Below are ionisation energy, electron affinity and minimum direct gap for 14 films with (11-20) faces that contain oxygen. All numbers come from HSE06@PBE calculations run in GPAW. Before these calculations, all structures had been relaxed using r2SCAN.

| crystal | crystal structure | film | ionisation energy (eV) | electron affinity (eV) | minimum direct gap (eV) |
|---|---|---|---|---|---|
| CdGeO3(11-20) | R-3c | 7.9 Å | 7.77 | 5.3 | 2.4 |
| NaSbO3(11-20) | R-3 | 8.0 Å | 8.25 | 4.5 | 3.7 |
| AlInO3(11-20) | R3c | 10.3 Å | 7.79 | 4.4 | 3.4 |
| Al2O3(11-20) | R3m | 9.1 Å | 7.99 | 2.8 | 5.3 |
| Li2TaNbO6(11-20) | R-3 | 5.2 Å | 8.08 | 2.7 | 5.4 |
| KIO3(11-20) | R3m | 12.3 Å | 6.81 | 2.6 | 4.2 |
| BaMgC2O6(11-20) | R-3m | 5.0 Å | 7.86 | 2.1 | 5.8 |
| KBrO3(11-20) | R3m | 5.9 Å | 7.70 | 1.6 | 6.1 |
| KSrCO3F(11-20) | P-6m2 | 13.1 Å | 6.86 | 1.5 | 5.3 |
| LuYO3(11-20) | P3m1 | 5.5 Å | 5.24 | 1.5 | 3.9 |
| LaLuO3(11-20) | P3m1 | 3.7 Å | 5.75 | 1.4 | 4.6 |
| Cs2O(11-20) | R-3m | 6.2 Å | 3.40 | 1.4 | 2.1 |
| NaCNO(11-20) | R3m | 6.9 Å | 7.25 | 1.3 | 6.0 |
| CsClO3(11-20) | R3m | 12.7 Å | 7.38 | 0.8 | 6.9 |

The ionisation energy ranges from 3.40 eV for Cs2O(11-20) to 8.25 eV for NaSbO3(11-20). Sorting by electron affinity puts the crystals roughly, but not strictly, in order of rising ionisation energy. Compare LuYO3(11-20) with CsClO3(11-20). The electron affinity of LuYO3(11-20) is 1.5 eV, that of CsClO3(11-20) 0.8 eV, and yet the ionisation energy of LuYO3(11-20) (5.24 eV) is lower than that of CsClO3(11-20) (7.38 eV).